## Computed density and band gap for a set of crystals that contain oxygen

The following table reports calculated density and band gap for 8 crystals that contain oxygen, obtained with revPBE+D3(BJ) in VASP 6.6.1. The band gaps reported here were obtained with revPBE+D3(BJ), which usually underestimates measured values.

| crystal | density (g/cm³) | band gap (eV) |
|---|---|---|
| SiO2 (P6_3/mmc) | 1.93 | 5.6 |
| MgZnO2 (P3m1) | 4.22 | 1.9 |
| HgO (P3_221) | 10.59 | 1.2 |
| GeO2 (P6_3/mmc) | 2.62 | 2.2 |
| MgZn5O6 (P3m1) | 5.11 | 1.1 |
| SiGeO4 (P6_3mc) | 2.34 | 3.9 |
| MgZnO2 (Pmn2_1) | 4.22 | 1.8 |
| BaCa3O (Pm-3m) | 3.10 | 0.0 |

With a band gap of 5.6 eV, SiO2 stands at the upper end of the range, while BaCa3O, at 0.0 eV, marks the lower end. The density and the band gap are inversely correlated: where the density is higher, the band gap is usually smaller. For HgO and BaCa3O the trend is reversed: HgO has the higher density of the two (10.59 g/cm³ against 3.10 g/cm³), while its band gap is larger (1.2 eV against 0.0 eV).